## The formation energies of crystals of three elements

This table gives calculated formation energies for 15 crystals of three elements. The method is LDA, and the program is VASP. Mean atomic masses are given by the formula of each crystal and are not results of the calculations.

<table>
<tr><th>crystal</th><th>structure</th><th>mean atomic mass (u)</th><th>formation energy (eV/atom)</th></tr>
<tr><td>Ag2Au3Pt</td><td>P4mm</td><td>166.96</td><td>−0.0021</td></tr>
<tr><td>WTeSe</td><td>P6_3mc</td><td>130.14</td><td>−0.3200</td></tr>
<tr><td>Cu3Au3Sb2</td><td>Pmm2</td><td>128.13</td><td>0.0823</td></tr>
<tr><td>Ag5AuSn6</td><td>P-3m1</td><td>120.71</td><td>−0.0728</td></tr>
<tr><td>TiNbMo2</td><td>Heusler</td><td>83.17</td><td>−0.1180</td></tr>
<tr><td>YInCu4</td><td>F-43m</td><td>76.32</td><td>−0.3114</td></tr>
<tr><td>Ti6InPb</td><td>P-6m2</td><td>76.15</td><td>−0.1727</td></tr>
<tr><td>GeSeS</td><td>P3m1</td><td>61.22</td><td>−0.2314</td></tr>
<tr><td>Ni2SiGe</td><td>Pmc2_1</td><td>54.53</td><td>−0.4837</td></tr>
<tr><td>Zn5CdO6</td><td>P3m1</td><td>44.61</td><td>−1.6124</td></tr>
<tr><td>TiMoN2</td><td>P4/mmm</td><td>42.96</td><td>−1.3546</td></tr>
<tr><td>TiNbSi4</td><td>F222</td><td>42.19</td><td>−0.6548</td></tr>
<tr><td>SiSe2O6</td><td>P2_1/c</td><td>31.34</td><td>−1.7389</td></tr>
<tr><td>GaAlN2</td><td>R3m</td><td>31.18</td><td>−1.2601</td></tr>
<tr><td>Sc3Al2N5</td><td>I4/mmm</td><td>25.89</td><td>−1.8970</td></tr>
</table>

Cu3Au3Sb2 has the highest formation energy in the table, 0.0823 eV/atom, and Sc3Al2N5 has the lowest, at −1.8970 eV/atom. Crystals with a higher formation energy mostly have a higher mean atomic mass as well. TiNbMo2 and WTeSe go against the tendency. With −0.1180 eV/atom against −0.3200 eV/atom, the formation energy of TiNbMo2 is higher, while its mean atomic mass, 83.17 u, is lower than that of WTeSe, 130.14 u.